**Table of ionisation energy and band gap for films with (10-10) faces**

None of the values in this table are measured. The ionisation energy and band gap of these 7 films with (10-10) faces come from r2SCAN calculations carried out in GPAW 26.7.0. The crystal structures were relaxed beforehand with a different method, PBE.

```
crystal        crystal structure              film  ionisation energy (eV)  band gap (eV)
SiC(10-10)              wurtzite  13.4 Å, H-capped                    5.13            3.0
SiGe(10-10)             wurtzite  10.3 Å, H-capped                    4.58            1.1
GaN(10-10)              wurtzite            13.9 Å                    5.95            1.9
GaP(10-10)              wurtzite            13.4 Å                    5.50            1.7
HgS(10-10)              wurtzite             3.7 Å                    5.66            1.2
CsInI2(10-10)              P-3m1             9.0 Å                    5.38            3.0
Si(10-10)                    R-3   3.4 Å, H-capped                    5.61            3.0
```

- Knowing the band gap of a crystal here tells you little about its ionisation energy.
- The ionisation energy runs from 4.58 eV for SiGe(10-10) up to 5.95 eV for GaN(10-10).
- Averaged over the 3 crystals that contain silicon, the ionisation energy is 5.11 eV, compared with 5.62 eV for the remaining ones.